# A table of maximum atomic spin moment, formation energy, density and mean nearest-neighbour distance for crystals of space group P3m1

Each row of the table is one of 9 crystals of space group P3m1. The maximum atomic spin moment, formation energy, density and mean nearest-neighbour distance are given for each. The calculations used rev-vdW-DF2 and were run in VASP 6.6.1.

| crystal | max. spin moment of an atom (μB) | formation energy (eV/atom) | density (g/cm³) | mean nearest-neighbour distance (Å) |
|---|---|---|---|---|
| Re4Te5Se3 | 0.48 | 0.1262 | 9.43 | 2.62 |
| Re4Te6SeS | 0.35 | 0.1333 | 9.40 | 2.63 |
| Re4Te2Se3S3 | 0.29 | -0.1065 | 9.06 | 2.51 |
| PtReSe4 | 0.85 | -0.1282 | 8.94 | 2.53 |
| VWMo2Te8 | 0.84 | -0.2148 | 7.91 | 2.72 |
| ZrVPtSe6 | 1.37 | -0.7755 | 6.76 | 2.58 |
| NbVSe2S2 | 0.73 | -0.9356 | 5.23 | 2.46 |
| ZrHfVS6 | 1.11 | -1.4252 | 4.62 | 2.50 |
| ZrVSnS6 | 1.14 | -1.0115 | 4.01 | 2.51 |

A rough rule holds in this set. A larger maximum atomic spin moment tends to come with a lower formation energy. Treat it as a tendency only. Here is a case that breaks the rule. PtReSe4 has a maximum atomic spin moment of 0.85 μB, NbVSe2S2 one of 0.73 μB. So the maximum atomic spin moment is larger for PtReSe4. Its formation energy is -0.1282 eV/atom, though, and that is higher than -0.9356 eV/atom for NbVSe2S2. Compare two groups. Group one: the 3 crystals that contain zirconium, with a mean maximum atomic spin moment of 1.21 μB. Group two: the rest, with 0.59 μB. Start with the extremes. ZrVPtSe6 has the largest maximum atomic spin moment in the table, at 1.37 μB. Re4Te2Se3S3 has the smallest, at 0.29 μB.